Calculated minimum direct gap and electron affinity for films with (10-10) faces

We ran HSE06@PBE calculations in GPAW for 11 films with (10-10) faces, and the table gives their minimum direct gap and electron affinity. Before these calculations, the structures were relaxed with PBEsol.

\begin{tabular}{lrrrr}
\hline
crystal & crystal structure & film & minimum direct gap (eV) & electron affinity (eV) \\
\hline
CdTe(10-10) & wurtzite & 7.9 Å & 2.1 & 3.6 \\
LuF3(10-10) & P-3m1 & 13.2 Å & 9.9 & 1.5 \\
MgO(10-10) & P6\_3/mmc & 18.1 Å & 4.7 & 1.8 \\
Li2HCl(10-10) & R-3m & 6.7 Å & 4.0 & 1.6 \\
GaAs(10-10) & wurtzite & 13.9 Å & 1.5 & 3.7 \\
MgTe(10-10) & wurtzite & 15.8 Å & 3.2 & 3.1 \\
NaLi2H3(10-10) & P-3m1 & 13.1 Å & 4.0 & 1.0 \\
AgCl(10-10) & wurtzite & 14.5 Å & 2.8 & 4.7 \\
MgSe(10-10) & wurtzite & 14.6 Å & 3.6 & 3.3 \\
CdSe(10-10) & wurtzite & 7.5 Å & 2.1 & 4.1 \\
Al6SbAs5(10-10) & P31m & 6.1 Å & 1.7 & 4.2 \\
\hline
\end{tabular}

The minimum direct gap ranges from 1.5 eV for GaAs(10-10) up to 9.9 eV for LuF3(10-10). There is a tendency for the minimum direct gap to be smaller in crystals whose electron affinity is larger. The tendency does not hold for AgCl(10-10) and GaAs(10-10). The electron affinity of AgCl(10-10) is larger, at 4.7 eV against 3.7 eV, but its minimum direct gap is larger: 2.8 eV against 1.5 eV.